Crystals that contain oxygen: computed band gaps

I calculated the band gaps of 10 crystals that contain oxygen with PBE in ABINIT. The results are in the table. Structure relaxation was done earlier, with PBEsol. Unlike the other columns, the mean atomic mass follows directly from the formula.

```
crystal           structure  band gap (eV)  mean atomic mass (u)
ReWMo2O12              I4mm           0.00                 47.12
Mn2CoO3               P-3m1           0.00                 36.13
AlInO3                  R3m           0.88                 37.96
AlInO3                  R3c           2.51                 37.96
ScZnAlO4                R3m           3.29                 28.76
SrZrO3     cubic perovskite           3.38                 45.37
AlGaO3                  R3c           3.98                 28.94
ZnSiO3                  R-3           4.01                 28.29
YScAl2O6                 R3           4.77                 28.38
SiO2                 Pna2_1           5.73                 20.03
```

Crystals with a larger band gap mostly have a lower mean atomic mass, though not without exceptions. Not every pair follows the tendency. SrZrO3 has a larger band gap than Mn2CoO3 (3.38 eV against 0.00 eV), yet its mean atomic mass of 45.37 u is higher than the 36.13 u of Mn2CoO3.